The following table gives minimum direct gaps for 9 crystals that contain tellurium. The values were obtained from WC calculations performed with FLEUR MaX-R8.1. Prior to these calculations, all structures were relaxed using PBEsol. The values of mean atomic mass derive from the composition, not from the calculations.

| crystal | structure | mean atomic mass (u) | minimum direct gap (eV) |
|---|---|---|---|
| AlCd2AgTe4 | I-42m | 108.76 | 0.8 |
| TeO3 | R-3c | 43.90 | 1.4 |
| Pb3TeSe2 | P-3m1 | 151.19 | 0.3 |
| SnPbTe2 | R-3m | 145.28 | 0.2 |
| CaAgTeF | P4/nmm | 73.64 | 1.3 |
| ZnTe | P6_222 | 96.49 | 0.4 |
| RbInTe2 | I4/mcm | 113.87 | 1.3 |
| AlAuTe2 | I-42d | 119.79 | 0.2 |
| Zn3CdTe3Se | Pmm2 | 96.29 | 0.9 |

As a rule, though not without exception, the crystals with a higher mean atomic mass show a smaller minimum direct gap. The tendency does not hold for RbInTe2 and ZnTe. Although RbInTe2 has a higher mean atomic mass (113.87 u, against 96.49 u for ZnTe), its minimum direct gap of 1.3 eV is larger than the 0.4 eV of ZnTe. ZnTe and Zn3CdTe3Se have nearly the same mean atomic mass (96.49 u and 96.29 u) but clearly different values of minimum direct gap (0.4 eV and 0.9 eV).